# Calculated surface energy and mean nearest-neighbour distance of films that contain cobalt

I used Quantum ESPRESSO 7.5 with PBEsol to calculate the surface energy and mean nearest-neighbour distance of 8 films that contain cobalt. The table collects the results.

```
crystal,crystal structure,film,surface energy (J/m²),mean nearest-neighbour distance (Å)
CoNi2Si6(001),Immm,5.7 Å,1.7,2.297
CoNi(110),P4/mmm,5.1 Å,2.9,2.399
Co2NiSi6(11-20),P-3m1,7.5 Å,1.9,2.290
CoPdGe2(100),P2_1,14.3 Å,1.2,2.377
ZnCoSO(11-20),P3m1,6.9 Å,0.1,1.970
LiCoSeO(11-20),R3m,9.4 Å,1.0,1.982
CoSi2(111),fluorite,9.2 Å,1.8,2.287
CoNiRu(010),Imm2,3.5 Å,3.1,2.380
```

In most pairs of crystals, the one with the larger mean nearest-neighbour distance also has the higher surface energy. One deviation concerns CoPdGe2(100) and Co2NiSi6(11-20): with 2.377 Å against 2.290 Å, CoPdGe2(100) has the larger mean nearest-neighbour distance, yet its surface energy, 1.2 J/m², is lower than the 1.9 J/m² of Co2NiSi6(11-20).

The crystals CoPdGe2(100) and CoNiRu(010) have nearly the same mean nearest-neighbour distance (2.377 Å and 2.380 Å), but their surface energy differs clearly: 1.2 J/m² against 3.1 J/m². Of the crystals listed, CoNi(110) has the largest mean nearest-neighbour distance (2.399 Å) and ZnCoSO(11-20) the smallest mean nearest-neighbour distance (1.970 Å).